Calculations with PBE+D3(BJ) in VASP provide the volume per atom and density of the 17 crystals of space group P4/mmm shown in the table below. The mean atomic mass given in the table is not a result of the calculations but follows directly from the formula.

\begin{tabular}{lrrr}
\hline
crystal & volume per atom (Å³) & mean atomic mass (u) & density (g/cm³) \\
\hline
C & 13.69 & 12 & 1.46 \\
KGe2 & 36.02 & 61 & 2.83 \\
RbSr2Si4 & 30.28 & 53 & 2.92 \\
PCS4 & 15.59 & 29 & 3.04 \\
PN & 9.29 & 22 & 4.02 \\
CuO2 & 13.14 & 32 & 4.03 \\
Al2Cu & 15.70 & 39 & 4.14 \\
NaI4 & 40.07 & 106 & 4.40 \\
ZrB & 16.62 & 51 & 5.10 \\
MgGe4 & 19.77 & 63 & 5.29 \\
NaBi & 27.20 & 116 & 7.08 \\
In3As & 24.37 & 105 & 7.14 \\
SnTe & 28.00 & 123 & 7.30 \\
TaRu & 15.58 & 141 & 15.03 \\
ZnPt & 14.09 & 130 & 15.35 \\
FePt & 13.57 & 125 & 15.35 \\
Ta4O & 15.26 & 148 & 16.10 \\
\hline
\end{tabular}

The volume per atom ranges from 9.29 Å³ for PN to 40.07 Å³ for NaI4. No clear relation between the mean atomic mass and the volume per atom is evident in this table. Although the mean atomic mass of SnTe (123 u) is close to that of FePt (125 u), their volume per atom differs markedly: 28.00 Å³ against 13.57 Å³.